Listed below are 12 films with (0001) faces that contain oxygen together with their surface energy and mean nearest-neighbour distance. Each value comes from a calculation with MACE-MPA-0+D3(BJ) in MACE.

\begin{tabular}{lrrrr}
\hline
crystal & crystal structure & film & surface energy (J/m²) & mean nearest-neighbour distance (Å) \\
\hline
LiNbO3(0001) & R-3 & 18.9 Å & 0.695 & 1.9432 \\
GeO2(0001) & P3\_221 & 19.0 Å & 0.815 & 1.7564 \\
ZnSnO3(0001) & R-3 & 9.5 Å & 0.818 & 1.9921 \\
Lu2O3(0001) & P-3m1 & 11.4 Å & 1.054 & 2.2092 \\
Ga2O3(0001) & R-3c & 9.0 Å & 1.360 & 1.8864 \\
AlGaO3(0001) & R-3 & 13.4 Å & 1.430 & 1.8687 \\
In2O3(0001) & R-3c & 9.8 Å & 1.449 & 2.0960 \\
Y2O3(0001) & R-3c & 5.1 Å & 1.616 & 2.1169 \\
ScInO3(0001) & R-3 & 4.8 Å & 1.669 & 2.0329 \\
Sc2O3(0001) & R-3c & 9.4 Å & 1.734 & 2.0304 \\
Al2O3(0001) & R-3c & 13.0 Å & 2.038 & 1.8154 \\
SiO2(0001) & P3\_221 & 9.1 Å & 2.400 & 1.5968 \\
\hline
\end{tabular}

Of the crystals in the table, Lu2O3(0001) has the largest mean nearest-neighbour distance, at 2.2092 Å, and SiO2(0001) has the smallest, at 1.5968 Å. The mean nearest-neighbour distance does not follow the surface energy in any clear way across this set.